**Volume per atom and Fermi velocity for a set of crystals that contain arsenic**

For this report I calculated the volume per atom and Fermi velocity of 10 crystals that contain arsenic, using optB88-vdW in VASP, and the results are gathered in the table below.

| crystal | structure | volume per atom (Å³) | mean Fermi velocity (×10⁵ m/s) |
|---|---|---|---|
| LiRh2As | Heusler | 13.14 | 2.5 |
| Fe3As | Cu3Au type | 12.52 | 2.9 |
| MnAs | NiAs type | 15.78 | 3.5 |
| ZnRuAs2 | R3m | 21.99 | 3.6 |
| MnAs | zinc blende | 22.01 | 4.5 |
| ScGaAs2 | R-3m | 20.51 | 4.7 |
| ZnPtAs2 | R3m | 22.63 | 5.6 |
| AlAsPN | Pmm2 | 16.12 | 5.7 |
| InAs | NiAs type | 24.27 | 7.3 |
| InAs | rock salt | 23.94 | 7.9 |

- Of the crystals in the table, InAs (NiAs type) has the largest volume per atom (24.27 Å³) and Fe3As has the smallest volume per atom (12.52 Å³).
- There is a general tendency for the volume per atom to be larger where the Fermi velocity is higher.
- One exception concerns AlAsPN and MnAs (zinc blende). The Fermi velocity is higher for AlAsPN (5.7 ×10⁵ m/s) than for MnAs (zinc blende) (4.5 ×10⁵ m/s), while the volume per atom of AlAsPN, at 16.12 Å³, is smaller than that of MnAs (zinc blende), at 22.01 Å³.
- With nearly equal Fermi velocity, 5.6 ×10⁵ m/s for ZnPtAs2 and 5.7 ×10⁵ m/s for AlAsPN, the two crystals still have a clearly different volume per atom, 22.63 Å³ and 16.12 Å³.